Mean nearest-neighbour distance and ionisation energy across films with (11-20) faces

The table below covers 8 films with (11-20) faces. The mean nearest-neighbour distance and ionisation energy in it were calculated with PBE, using VASP.

```json
[
  {"crystal": "ScAlO3(11-20)", "crystal structure": "R-3", "film": "5.1 Å", "mean nearest-neighbour distance (Å)": 1.8772, "ionisation energy (eV)": 6.268},
  {"crystal": "MnCdS2(11-20)", "crystal structure": "R3m", "film": "6.1 Å", "mean nearest-neighbour distance (Å)": 2.3951, "ionisation energy (eV)": 4.727},
  {"crystal": "Al4Bi2SbP(11-20)", "crystal structure": "P3m1", "film": "8.7 Å", "mean nearest-neighbour distance (Å)": 2.5861, "ionisation energy (eV)": 4.711},
  {"crystal": "Al3GaSb3As(11-20)", "crystal structure": "R3m", "film": "10.8 Å", "mean nearest-neighbour distance (Å)": 2.5985, "ionisation energy (eV)": 4.825},
  {"crystal": "MgCd3Te2Se2(11-20)", "crystal structure": "P3m1", "film": "4.5 Å", "mean nearest-neighbour distance (Å)": 2.6443, "ionisation energy (eV)": 5.785},
  {"crystal": "ZnCdTe2(11-20)", "crystal structure": "P3m1", "film": "9.0 Å", "mean nearest-neighbour distance (Å)": 2.6831, "ionisation energy (eV)": 5.425},
  {"crystal": "BaYbPBr(11-20)", "crystal structure": "R3m", "film": "6.7 Å", "mean nearest-neighbour distance (Å)": 2.8790, "ionisation energy (eV)": 3.136},
  {"crystal": "Sr2IBrCl2(11-20)", "crystal structure": "R3m", "film": "4.8 Å", "mean nearest-neighbour distance (Å)": 2.9158, "ionisation energy (eV)": 6.354}
]
```

Among these crystals, Sr2IBrCl2(11-20) has the largest mean nearest-neighbour distance, 2.9158 Å, while ScAlO3(11-20) has the smallest, 1.8772 Å. Mean nearest-neighbour distance and ionisation energy don't seem to be connected in any clear way for these crystals. If you look at BaYbPBr(11-20) and Sr2IBrCl2(11-20), the mean nearest-neighbour distance is close, 2.8790 Å versus 2.9158 Å, but the ionisation energy is 3.136 eV versus 6.354 eV, which is a clear difference.